## Status of the distance to the site's neighbours and change in volume per atom calculations for point defects in crystals that contain aluminium

This report covers 13 point defects in crystals that contain aluminium. For each of them I calculated the distance to the site's neighbours and change in volume per atom with PBEsol in VASP, and the table gives the values.

| crystal | crystal structure | defect | mean distance to neighbours (Å) | change in volume (%) |
|---|---|---|---|---|
| Al5Ni3 | P4/mmm | 8.33% Au | 2.785 | 2.3 |
| YAl2 | cubic Laves | Si-doped, cell of 24 atoms | 2.758 | -1.1 |
| Al4Ga3Sb3As4 | R3m | Sn-doped, cell of 42 atoms | 2.755 | 1.4 |
| Al4Sb3As | Amm2 | Zn-doped, cell of 32 atoms | 2.583 | -0.5 |
| MnAlFe2 | Heusler | Cu-doped, cell of 32 atoms | 2.446 | 0.3 |
| AlGa3In2N6 | P3m1 | Se-doped, cell of 48 atoms | 2.422 | 3.7 |
| ZnAl2S4 | I-4 | 10% Ge | 2.403 | 1.0 |
| AlIn2N3 | P3m1 | Pb-doped, cell of 24 atoms | 2.280 | 4.7 |
| AlGa5N6 | Cm | P-doped, cell of 36 atoms | 2.210 | 3.7 |
| Sc4Al3N7 | R-3m | 16.7% Zn | 2.191 | 1.2 |
| AlN | R3m | Sn-doped, +2.25% biaxial strain in the (111) plane, cell of 32 atoms | 2.073 | 0.9 |
| Al3Ga4P3N4 | Cm | 12.5% C | 1.969 | 0.2 |
| TaNb3Al4O16 | Immm | Ge-doped, cell of 24 atoms | 1.914 | 0.5 |

Of the crystals in the table, Al5Ni3 with 8.33% Au has the largest distance to the site's neighbours (2.785 Å) and Ge-doped TaNb3Al4O16 the smallest distance to the site's neighbours (1.914 Å). As far as these results go, there is no clear link between change in volume per atom and distance to the site's neighbours.